### Formation energy, elastic constant C44 and volume per atom of crystals of three elements

The table below lists the formation energy, elastic constant C44 and volume per atom of 16 crystals of three elements, all calculated with MACE-MPA-0 in MACE.

```
crystal           structure  formation energy (eV/atom)  C44 (GPa)  volume per atom (Å³)
Ba4Se3S               Pm-3m                      −2.052       18.9                 36.29
Ga3In2Sb5               R3m                      −0.128       18.4                 32.31
Ga6As5P                P3m1                      −0.360       28.6                 23.23
GePb6C5                P31m                       1.261       29.9                 20.78
Zr5P3C2                R-3m                      −1.117      138.0                 15.97
Al3CoAg                P3m1                      −0.258       64.1                 15.48
KAsO2                  R-3m                      −1.171       37.5                 14.70
Cu2AgIr              P4/mmm                       0.176       87.4                 14.01
AlInNi2              P4/mmm                      −0.289       85.4                 13.90
GdScO3                 P3m1                      −3.546       70.0                 12.98
ZrTaN2                  P-6                      −1.232       91.2                 12.30
HfCo6Si6             P6/mmm                      −0.561       90.8                 12.00
TiGeO3     cubic perovskite                      −2.076       46.9                 11.77
Hf2Mo3N5             I4/mmm                      −0.876       56.9                 11.08
HfTi2C3               P-3m1                      −0.881      204.6                 11.03
B4PN3                 P-43m                      −0.522      139.4                  7.62
```

HfTi2C3 has the highest elastic constant C44 in the table, 204.6 GPa, while Ga3In2Sb5 has the lowest, 18.4 GPa. Sort the crystals by volume per atom, and their elastic constants C44 mostly run the other way. Compare Zr5P3C2 with TiGeO3. The volume per atom is larger for Zr5P3C2, 15.97 Å³ against 11.77 Å³, and still the elastic constant C44 of Zr5P3C2 is higher: 138.0 GPa against 46.9 GPa. Cu2AgIr likewise defies the tendency when set against Hf2Mo3N5. Its volume per atom reaches 14.01 Å³, while Hf2Mo3N5 stops at 11.08 Å³. Yet the elastic constant C44 of Cu2AgIr, 87.4 GPa, is higher than that of Hf2Mo3N5, 56.9 GPa.